## Crystals that contain indium, calculated formation energy and mean nearest-neighbour distance

Calculations with PBE in VASP 6.6.1 gave the formation energy and mean nearest-neighbour distance of 19 crystals that contain indium, which are listed here. The column of mean atomic mass follows from composition alone.

| crystal | structure | formation energy (eV/atom) | mean nearest-neighbour distance (Å) | mean atomic mass (u) |
|---|---|---|---|---|
| InBBi2 | R3m | 0.538 | 2.5822 | 135.9 |
| GaIn4Sb5 | Imm2 | -0.125 | 2.8017 | 113.8 |
| AlIn4Sb5 | Imm2 | -0.127 | 2.8013 | 109.5 |
| In2TeS | Fdd2 | -0.374 | 2.6439 | 97.3 |
| In6SbAs4P | R3 | -0.201 | 2.6587 | 95.1 |
| In2Cu3Rh3 | R-3m | -0.018 | 2.6585 | 91.1 |
| InCu2Sb | Pmn2_1 | 0.055 | 2.6242 | 90.9 |
| Al3Ga4InSb8 | P3m1 | -0.135 | 2.7035 | 90.5 |
| GaInAg2Se4 | I-4 | -0.439 | 2.5382 | 89.5 |
| Al2In2Sb2PN | P3m1 | -0.064 | 2.3500 | 71.5 |
| In2Cd2O5 | P6_3/mmc | -1.282 | 2.1888 | 59.4 |
| GaIn3N4 | Cm | -0.005 | 2.0750 | 58.8 |
| ZnIn6GeN8 | P3m1 | 0.073 | 2.0395 | 58.7 |
| AlIn6N7 | C2/m | 0.162 | 2.2298 | 58.1 |
| AlIn3N4 | Pm | -0.219 | 2.0387 | 53.4 |
| InCu7O4 | P2/m | -0.433 | 1.9193 | 52.0 |
| InP3 | R-3m | -0.084 | 2.3313 | 51.9 |
| NaInCl4 | R-3m | -1.186 | 2.6782 | 46.6 |
| MgIn2O4 | I4/mmm | -1.463 | 1.9769 | 45.4 |

Crystals with a larger mean nearest-neighbour distance tend to have a higher mean atomic mass. The tendency does not hold for NaInCl4 and Al2In2Sb2PN. Although NaInCl4 has the larger mean nearest-neighbour distance, 2.6782 Å compared with 2.3500 Å, its mean atomic mass of 46.6 u is lower than the 71.5 u of Al2In2Sb2PN. The largest mean nearest-neighbour distance in the table belongs to GaIn4Sb5, at 2.8017 Å. The smallest mean nearest-neighbour distance belongs to InCu7O4, at 1.9193 Å. Al3Ga4InSb8 and NaInCl4 have nearly the same mean nearest-neighbour distance (2.7035 Å and 2.6782 Å), but their mean atomic mass differs clearly: 90.5 u against 46.6 u.